For 13 crystals that contain copper we calculated the formation energies with PBEsol in VASP, and the table collects those values. Unlike the other values, the mean atomic mass doesn't come from a calculation. The formula fixes it.

```
crystal	structure	formation energy (eV/atom)	mean atomic mass (u)
CuAu2	I4/mcm	0.043	152.5
TaCu	C2/m	0.256	122.2
Cu3Pb	Pmmn	0.162	99.5
InCu	P3m1	0.220	89.2
Mg2GaCuTe4	I-42m	-0.494	86.5
Ga4NiCu4Ir	P4mm	-0.117	78.4
LiCuBi2S6	R3	-0.192	68.1
Al2NiCuRu2	P4mm	-0.312	63.1
TiZnCu2S4	Pmn2_1	-0.761	46.1
Cu4SnP10	R3m	-0.148	45.5
Al6Cu2Ru	P-3m1	-0.215	43.3
AlCuCl4	Cmmm	-1.116	38.7
NaCr2CuF8	Immm	-2.337	28.5
```

A crystal with a higher formation energy here usually also has a higher mean atomic mass, though it isn't a strict rule. Against the trend, Cu4SnP10 has a higher formation energy than Mg2GaCuTe4, -0.148 eV/atom against -0.494 eV/atom, and a mean atomic mass that is lower, 45.5 u against 86.5 u. The formation energy spans from -2.337 eV/atom for NaCr2CuF8 up to 0.256 eV/atom for TaCu.